Here we collect 9 crystals of space group Pmmn that contain sulfur. For each one the table gives the lattice parameter a and formation energy, calculated with PBE+D3(BJ) using VASP 6.6.1.

```
crystal  a (Å)  formation energy (eV/atom)
ZrMoS4   3.317                       -1.13
TaMoS4   3.234                       -1.08
NbMoS4   3.233                       -1.08
NbWS4    3.231                       -1.05
VMoS4    3.141                       -0.98
WMoS4    3.152                       -0.98
GaSBr    3.542                       -0.79
ReMoS4   3.115                       -0.71
MoSnS4   3.346                       -0.45
```

The lattice parameter a ranges from 3.115 Å for ReMoS4 up to 3.542 Å for GaSBr. We do not see any clear link between formation energy and lattice parameter a for these crystals.